Extinction coefficient at 193 nm and onset of strong absorption computed for crystals that contain oxygen

For 11 crystals that contain oxygen, the table reports extinction coefficient at 193 nm and onset of strong absorption as obtained from calculations with r2SCAN (shifted to the QSGW gap). These calculations were carried out in VASP. Mean atomic masses are fixed by the composition. They do not depend on the calculations.

| crystal | extinction coefficient at 193 nm | onset of absorption above 10 per μm (eV) | mean atomic mass (u) |
|---|---|---|---|
| TiGeO3 (cubic perovskite) | 2.439 | 4.070 | 33.7 |
| GeSiO3 (cubic perovskite) | 1.637 | 4.172 | 29.7 |
| Ti2SnPbO6 (I4mm) | 0.939 | 4.332 | 51.8 |
| Ba2BiSbO6 (R-3) | 0.665 | 4.938 | 70.1 |
| PbTiO3 (P4mm) | 0.898 | 5.672 | 60.6 |
| LaScAl2O6 (P-3m1) | 0.000 | 7.118 | 33.4 |
| La2AlGaO6 (R-3) | 0.000 | 7.412 | 47.1 |
| La2ScAlO6 (R-3) | 0.000 | 7.425 | 44.6 |
| La2AlInO6 (R-3) | 0.000 | 7.441 | 51.6 |
| GeCO4 (I-4) | 0.000 | 10.149 | 24.8 |
| SiGeO4 (I-4) | 0.000 | 10.686 | 27.5 |

At 10.686 eV, the onset of strong absorption of SiGeO4 is the highest in the set. At 4.070 eV, that of TiGeO3 is the lowest. In most cases, a higher extinction coefficient at 193 nm goes with a lower onset of strong absorption. A counterexample is found in PbTiO3 and Ba2BiSbO6. With 0.898 against 0.665, PbTiO3 has the higher extinction coefficient at 193 nm. With 5.672 eV against 4.938 eV, its onset of strong absorption is still higher than that of Ba2BiSbO6. Crystals that contain titanium number 3 in this table. Their mean onset of strong absorption is 4.691 eV, compared with 7.418 eV for the others.